Calculations with PBE in VASP provide the maximum atomic spin moment and volume per atom of the 13 crystals that contain cobalt gathered in the table below.

| crystal | max. spin moment of an atom (μB) | volume per atom (Å³) |
|---|---|---|
| MnCo2Ge (Heusler) | 3.1 | 11.8 |
| NaCoF3 (Cmcm) | 2.7 | 11.8 |
| TiCrCo4 (F-43m) | 2.6 | 12.1 |
| Fe4Co3 (R-3m) | 2.5 | 11.5 |
| MgCo2O3 (Imm2) | 2.5 | 11.9 |
| KCoO2 (I-42d) | 2.2 | 15.1 |
| FeCo6Mo6 (R-3m) | 2.2 | 12.7 |
| Ta4Mn9Co3 (P-6m2) | 2.1 | 13.1 |
| CoCu4Au5 (Imma) | 1.7 | 15.0 |
| LaGaCo5 (P6_3/mmc) | 1.5 | 14.3 |
| Hf4Fe6CoGe6 (Im-3m) | 1.0 | 14.3 |
| Ta2CoMo (Heusler) | 1.0 | 15.7 |
| LaAl2Co (Cmcm) | 0.0 | 19.7 |

A tendency can be seen between the two properties, in that a larger volume per atom usually comes with a smaller maximum atomic spin moment. A departure from this tendency is seen for KCoO2 and LaGaCo5. Of the two, KCoO2 has the larger volume per atom, 15.1 Å³ compared with 14.3 Å³, whereas its maximum atomic spin moment, 2.2 μB, is larger than the 1.5 μB of LaGaCo5. The largest volume per atom in the table belongs to LaAl2Co and the smallest to Fe4Co3, the two values being 19.7 Å³ and 11.5 Å³.